## Calculated density of states near the Fermi level and net spin moment per atom of crystals that contain ruthenium

Listed below are 7 crystals that contain ruthenium. For each, the density of states near the Fermi level and net spin moment per atom were calculated with PBEsol, using SIESTA.

| crystal | DOS within 0.2 eV of the Fermi level (states/eV per atom) | net moment per atom (μB) |
|---|---|---|
| Co3Ru (P6_3/mmc) | 1.36 | 0.7 |
| Ni7Ru (Im-3m) | 1.76 | 0.5 |
| TaCrRu2N4 (P3m1) | 0.74 | 0.2 |
| Ba2ZrRuO6 (Fm-3m) | 0.26 | 0.2 |
| LaRu2BiO6 (R32) | 0.66 | 0.2 |
| Ba2TaRuO6 (P4/mmm) | 0.34 | 0.1 |
| Sr2TiRuO6 (P4/mmm) | 0.36 | 0.0 |

Among these crystals, the density of states near the Fermi level is highest for Ni7Ru (1.76 states/eV per atom). It is lowest for Ba2ZrRuO6 (0.26 states/eV per atom). In most cases, the crystal with the larger net spin moment per atom also has the higher density of states near the Fermi level. Some pairs break this pattern. Against the trend, the density of states near the Fermi level of Ba2ZrRuO6 is lower than that of Sr2TiRuO6, at 0.26 states/eV per atom against 0.36 states/eV per atom. This holds although the net spin moment per atom of Ba2ZrRuO6 is larger, at 0.2 μB against 0.0 μB.